Results for crystals that contain indium: bulk modulus, minimum optical phonon frequency and density

Calculations with SevenNet-l3i5 in SevenNet provide the bulk modulus, minimum optical phonon frequency and density of 10 crystals that contain indium, which are set out in the table below.

| crystal | structure | bulk modulus (GPa) | min. optical phonon at Γ (cm⁻¹) | density (g/cm³) |
|---|---|---|---|---|
| In2CO | P-6m2 | 112.30 | 109.71 | 6.790 |
| Al4InN5 | R-3m | 259.44 | 101.31 | 5.216 |
| Zr3Ti3In2C2 | P4mm | 138.82 | 90.49 | 6.443 |
| KInSe2 | R-3m | 33.42 | 77.21 | 4.595 |
| Ta6InSn | Pm-3 | 173.97 | 51.68 | 14.435 |
| AlIn2SbAs2 | Imm2 | 49.75 | 43.36 | 4.907 |
| AlGa2In2As5 | R3m | 55.00 | 36.21 | 4.904 |
| Al2InSb3 | P3m1 | 41.96 | 31.95 | 4.583 |
| In4SbAs2P | R3m | 43.92 | 29.93 | 5.173 |
| Na7InO4 | Cmmm | 27.31 | -83.07 | 2.693 |

As a rough tendency, rather than a strict rule, the bulk modulus is higher for those crystals whose minimum optical phonon frequency is higher. An exception can be seen in KInSe2 compared with AlGa2In2As5, since KInSe2 has a higher minimum optical phonon frequency (77.21 cm⁻¹ as opposed to 36.21 cm⁻¹) but a lower bulk modulus (33.42 GPa as opposed to 55.00 GPa). Of all the crystals listed, In2CO shows the highest minimum optical phonon frequency (109.71 cm⁻¹), while the lowest minimum optical phonon frequency belongs to Na7InO4 (-83.07 cm⁻¹). Negative values in the phonon table should be read as imaginary frequencies. Wherever they occur, the structure cannot be regarded as stable in this form.